Films with (110) faces: electron affinity and band gap

Here we collect 11 films with (110) faces. For each, the electron affinity and band gap were calculated with PBEsol, using VASP.

```
crystal         crystal structure                     film  electron affinity (eV)  band gap (eV)
CsI(110)                CsCl type                   15.9 Å                    1.50          3.462
SrSe(110)               rock salt                   15.4 Å                    2.39          1.724
Sc4InN5(110)               I4/mmm                    4.5 Å                    2.66          1.083
MgO(110)                        –   7 Å, Mg at the surface                    2.73          1.903
AlP(110)              zinc blende                    3.9 Å                    3.84          2.206
InBi(110)             zinc blende                    9.5 Å                    3.95          0.201
InSb(110)                       –  12 Å, Sb at the surface                    3.98          0.559
MgZn2CuO4(110)                  –   8 Å, Mg at the surface                    4.01          0.505
Ba2LiReO6(110)              Fm-3m                    8.6 Å                    4.04          1.570
Si(110)                      Ia-3          9.3 Å, H-capped                    4.08          0.374
Sn(110)                      Ia-3          8.4 Å, H-capped                    4.31          0.153
```

Crystals with a larger electron affinity mostly have a smaller band gap, although this is a tendency rather than a strict rule. Not every pair follows this. Although Ba2LiReO6(110) has a larger electron affinity than InBi(110) (4.04 eV against 3.95 eV), its band gap is larger (1.570 eV against 0.201 eV).